The table lists the net spin moment per atom and density of states near the Fermi level of 7 crystals that contain iron, calculated with SCAN in GPAW 26.7.0. A prior PBE relaxation fixes the structures used here. The formula alone sets the mean atomic mass, so this column is not a calculated result.

```
crystal    structure  net moment per atom (μB)  mean atomic mass (u)  DOS within 0.2 eV of the Fermi level (states/eV per atom)
FePd          P4/mmm                     1.746                 81.13                                                       0.60
FeGe        P6_3/mmc                     1.243                 64.24                                                       0.80
FeGe           P2_13                     0.841                 64.24                                                       0.77
FeCo       CsCl type                     2.395                 57.39                                                       0.34
YFe2ReSi2       Cmmm                     0.649                 73.83                                                       0.56
FePd       CsCl type                     1.804                 81.13                                                       1.04
FeGe       NiAs type                     0.939                 64.24                                                       0.34
```

FeCo has the largest net spin moment per atom in the table, at 2.395 μB, and YFe2ReSi2 the smallest, at 0.649 μB. We see no clear trend linking the net spin moment per atom to the density of states near the Fermi level in these data.